We calculated formation energy, volume per atom and density for 9 crystals that contain niobium. The method was PBE+rVV10L and the program was VASP 6.6.1. The results are collected in the table below. Unlike the other columns, the mean atomic mass was not computed. It is simply read off from the formula.

| crystal | formation energy (eV/atom) | volume per atom (Å³) | density (g/cm³) | mean atomic mass (u) |
|---|---|---|---|---|
| NbAl3 (I4/mmm) | -0.4256 | 15.91 | 4.54 | 43.46 |
| Nb2Te3Se (P3m1) | -0.5321 | 25.79 | 6.95 | 107.93 |
| Nb2VCN2 (I4/mmm) | -0.9194 | 10.38 | 7.38 | 46.13 |
| NbWMo2Ge8 (Pmmm) | -0.1678 | 15.64 | 9.28 | 87.47 |
| Hf2NbWGe8 (Pmmm) | -0.2423 | 16.92 | 9.93 | 101.23 |
| Ta2NbWGe8 (Pmmm) | -0.1920 | 16.18 | 10.43 | 101.64 |
| TaNbN2 (Pmm2) | -1.2213 | 10.97 | 11.42 | 75.47 |
| TaNbN2 (P-6m2) | -1.2123 | 10.67 | 11.74 | 75.47 |
| Ta4Nb2C3N3 (P-62m) | -0.7835 | 11.19 | 12.22 | 82.31 |

Nb2Te3Se has the largest volume per atom in the table, 25.79 Å³. At the other end, Nb2VCN2 has the smallest volume per atom, 10.38 Å³. Sorting the rows by mean atomic mass reveals a pattern. Crystals whose mean atomic mass is higher tend to have a volume per atom that is larger, though not in every case.

The tendency does not hold everywhere. Take TaNbN2 (Pmm2) and NbAl3. The mean atomic mass of TaNbN2 (Pmm2) is 75.47 u and that of NbAl3 is 43.46 u, so TaNbN2 (Pmm2) has the higher mean atomic mass. Even so, the volume per atom of TaNbN2 (Pmm2) is smaller than that of NbAl3, 10.97 Å³ compared with 15.91 Å³. Averaged over the 4 crystals that contain nitrogen, the volume per atom is 10.80 Å³. Averaged over all other crystals, it is 18.09 Å³.

Not every crystal in this list is known to be makeable. Calculations like these do not settle that question, and some of the crystals exist only on paper.